Maximum zone-centre phonon frequency without LO shift, birefringence and formation energy for a set of crystals of space group P-3m1

This table lists the maximum zone-centre phonon frequency without LO shift, birefringence and formation energy of 9 crystals of space group P-3m1. All values were calculated with PBEsol in Quantum ESPRESSO 7.5.

```
crystal,"max. phonon at Γ, no LO shift (cm⁻¹)","birefringence, extraordinary less ordinary index",formation energy (eV/atom)
Sr2CaTe3,199.67,0.003,-1.72
Ba3SeS2,228.00,-0.003,-2.11
SrCa2Se3,250.20,0.004,-2.05
Sr3SeS2,254.13,-0.004,-2.16
Ca3SeS2,306.08,-0.006,-2.16
Sc2O3,558.53,-0.107,-3.55
Na2PtF6,590.74,-0.077,-2.02
MgBe2N2,793.48,0.078,-1.16
Zr2CN4,2114.82,0.298,-1.21
```

Across the table, a higher formation energy tends to go with a higher birefringence. Na2PtF6 and Ba3SeS2 go against this tendency. Na2PtF6 has the higher formation energy of the two (-2.02 eV/atom against -2.11 eV/atom), yet its birefringence (-0.077) is lower than that of Ba3SeS2 (-0.003). The highest birefringence here is that of Zr2CN4, 0.298, and the lowest is that of Sc2O3, -0.107. The birefringence increases steadily as one element moves down its group of the periodic table: Ca3SeS2 -0.006, Sr3SeS2 -0.004, Ba3SeS2 -0.003.